**Table of mean nearest-neighbour distance and surface energy for films that contain cobalt**

Here you find 16 films that contain cobalt. For each of them, the mean nearest-neighbour distance and surface energy were calculated with PET-OMat-S in UPET, and the table shows the results.

```
crystal,crystal structure,film,mean nearest-neighbour distance (Å),surface energy (J/m²)
FeCo2(001),I4/mmm,21.3 Å,2.464,2.69
Fe5Co2(110),C2/m,3.8 Å,2.361,2.54
CoNiRu(010),P2_1/m,6.4 Å,2.431,2.48
YCo2B2(101),I4/mmm,13.3 Å,2.132,2.39
CoNiPt(110),I4mm,7.4 Å,2.450,2.18
MnGaCo2(110),Heusler,8.1 Å,2.436,2.15
CrCoSi2(001),P2_1,4.5 Å,2.336,2.08
Co3Ni2Ru(110),Pmmm,4.1 Å,2.411,2.02
CoPd(001),Fd-3m,5.6 Å,2.470,1.72
Al3CoNi2(010),P2_1/m,6.0 Å,2.439,1.66
AlCo2Cu2(110),Imm2,4.1 Å,2.431,1.53
NbCo6Ge6(10-11),P6/mmm,7.5 Å,2.418,1.41
Al3Co2(100),C2/m,3.7 Å,2.371,1.31
CoSbS(100),Pmn2_1,9.0 Å,2.271,0.95
Al3Co(111),Cu3Au type,8.7 Å,2.563,0.86
CoCuSn4(101),P4/mmm,14.4 Å,2.688,0.46
```

The surface energy does not follow the mean nearest-neighbour distance in any clear way here. FeCo2(001) and CoPd(001) have nearly the same mean nearest-neighbour distance (2.464 Å and 2.470 Å), but their surface energy differs clearly: 2.69 J/m² against 1.72 J/m².